## The electron affinity and mean nearest-neighbour distance of films with (110) faces

The electron affinity and mean nearest-neighbour distance of 16 films with (110) faces are listed below. They were computed with VASP 6.6.1, using PBEsol.

```json
[
  {"crystal": "HfSnS4(110)", "crystal structure": "–", "film": "8 Å, S at the surface", "electron affinity (eV)": 5.3, "mean nearest-neighbour distance (Å)": 2.439},
  {"crystal": "Al5B2N7(110)", "crystal structure": "–", "film": "11 Å, B at the surface", "electron affinity (eV)": 5.3, "mean nearest-neighbour distance (Å)": 1.742},
  {"crystal": "SiN2(110)", "crystal structure": "Pa-3", "film": "6.3 Å", "electron affinity (eV)": 5.1, "mean nearest-neighbour distance (Å)": 1.579},
  {"crystal": "InTe(110)", "crystal structure": "C2/m", "film": "16.6 Å", "electron affinity (eV)": 5.1, "mean nearest-neighbour distance (Å)": 2.896},
  {"crystal": "YVO4(110)", "crystal structure": "I4_1/amd", "film": "7.5 Å", "electron affinity (eV)": 4.8, "mean nearest-neighbour distance (Å)": 1.803},
  {"crystal": "AgBr(110)", "crystal structure": "–", "film": "14 Å, Ag at the surface", "electron affinity (eV)": 4.8, "mean nearest-neighbour distance (Å)": 2.773},
  {"crystal": "InB3P4C8(110)", "crystal structure": "–", "film": "11 Å, In at the surface", "electron affinity (eV)": 4.5, "mean nearest-neighbour distance (Å)": 1.695},
  {"crystal": "Al2SbAs(110)", "crystal structure": "–", "film": "8 Å, Sb at the surface", "electron affinity (eV)": 4.3, "mean nearest-neighbour distance (Å)": 2.481},
  {"crystal": "SnS(110)", "crystal structure": "Pnma", "film": "7.5 Å", "electron affinity (eV)": 4.1, "mean nearest-neighbour distance (Å)": 2.602},
  {"crystal": "CdTe(110)", "crystal structure": "zinc blende", "film": "13.8 Å", "electron affinity (eV)": 4.0, "mean nearest-neighbour distance (Å)": 2.779},
  {"crystal": "ScInN2(110)", "crystal structure": "P4/mmm", "film": "4.6 Å", "electron affinity (eV)": 3.8, "mean nearest-neighbour distance (Å)": 2.184},
  {"crystal": "MgScGa(110)", "crystal structure": "–", "film": "9 Å, Sc at the surface", "electron affinity (eV)": 3.8, "mean nearest-neighbour distance (Å)": 2.733},
  {"crystal": "Mg2Sn(110)", "crystal structure": "antifluorite", "film": "14.3 Å", "electron affinity (eV)": 3.7, "mean nearest-neighbour distance (Å)": 2.890},
  {"crystal": "AlN(110)", "crystal structure": "rock salt", "film": "8.6 Å", "electron affinity (eV)": 3.5, "mean nearest-neighbour distance (Å)": 1.943},
  {"crystal": "ZnCl2(110)", "crystal structure": "I-42d", "film": "5.8 Å", "electron affinity (eV)": 3.0, "mean nearest-neighbour distance (Å)": 2.241},
  {"crystal": "MgO(110)", "crystal structure": "rock salt", "film": "8.9 Å", "electron affinity (eV)": 2.6, "mean nearest-neighbour distance (Å)": 2.034}
]
```

For these crystals, the electron affinity and the mean nearest-neighbour distance appear unrelated. Among the crystals, 3 contain magnesium. Their mean electron affinity is 3.4 eV, against 4.4 eV for the rest.